**Crystals that contain lead and their calculated mean nearest-neighbour distance, Debye temperature and Poisson's ratio**

The table below lists the mean nearest-neighbour distance, Debye temperature and Poisson's ratio of 9 crystals that contain lead, as calculated with PBEsol in VASP.

```
crystal,structure,mean nearest-neighbour distance (Å),elastic Debye temperature (K),Poisson's ratio
CdPb3Te4,Pm-3m,3.170,180.02,0.280
LaAgPb2,P4/nmm,3.131,176.90,0.309
SnPb3Se4,Pm-3m,3.034,212.49,0.270
Li2TlPb,Heusler,3.005,153.60,0.324
Mg4GePb,P4/mmm,2.825,307.95,0.218
SnPbF4,P4/mmm,2.520,243.62,0.366
SiGe2Pb,Pmm2,2.514,255.87,0.261
Ba2HfPbO6,I4/m,2.216,320.66,0.352
Ba2TiPbO6,P4mm,2.141,436.70,0.248
```

As a broad tendency, the crystals with a higher Debye temperature are the ones with a smaller mean nearest-neighbour distance, though not in every case. One exception is CdPb3Te4 compared with Li2TlPb. Although the Debye temperature of CdPb3Te4 is higher, at 180.02 K against 153.60 K, its mean nearest-neighbour distance of 3.170 Å is larger than the 3.005 Å of Li2TlPb. Looking at the mean nearest-neighbour distance column, CdPb3Te4 stands at the top with 3.170 Å, whereas Ba2TiPbO6, at 2.141 Å, has the smallest mean nearest-neighbour distance of the table.